### Calculated minimum direct gaps, crystals that contain lanthanum

We calculate minimum direct gaps for 13 crystals that contain lanthanum with r2SCAN, running GPAW 26.7.0, and list the results below. Unlike the other columns, the mean atomic mass is read off the formula rather than computed.

<table>
<tr><th>crystal</th><th>structure</th><th>mean atomic mass (u)</th><th>minimum direct gap (eV)</th></tr>
<tr><td>LaSc4InN6</td><td>C2/m</td><td>43.13</td><td>1.80</td></tr>
<tr><td>LaYIn2O6</td><td>P4/mmm</td><td>55.35</td><td>2.40</td></tr>
<tr><td>LaYCl6</td><td>P-6</td><td>55.06</td><td>4.54</td></tr>
<tr><td>LaLu2YO6</td><td>Pm</td><td>67.38</td><td>4.07</td></tr>
<tr><td>LaNbO4</td><td>Cmmm</td><td>49.30</td><td>2.81</td></tr>
<tr><td>La2ScAlO6</td><td>P4/mmm</td><td>44.58</td><td>3.43</td></tr>
<tr><td>LaYO3</td><td>Cm</td><td>55.16</td><td>4.13</td></tr>
<tr><td>LaLuO3</td><td>cubic perovskite</td><td>72.38</td><td>1.81</td></tr>
<tr><td>CsLaSn2O6</td><td>P4/mmm</td><td>60.52</td><td>2.08</td></tr>
<tr><td>LaScSi2O7</td><td>C2</td><td>32.00</td><td>5.42</td></tr>
<tr><td>La2ScAl3O9</td><td>Cmmm</td><td>36.51</td><td>2.87</td></tr>
<tr><td>La4Y2O9</td><td>C2/m</td><td>58.50</td><td>4.36</td></tr>
<tr><td>LaSc2BiO6</td><td>P4/mmm</td><td>53.38</td><td>2.31</td></tr>
</table>

The minimum direct gap spans from 1.80 eV for LaSc4InN6 to 5.42 eV for LaScSi2O7. The mean atomic mass does not follow the minimum direct gap in any clear way here. The 5 crystals that contain yttrium have a mean minimum direct gap of 3.90 eV. The others average 2.82 eV.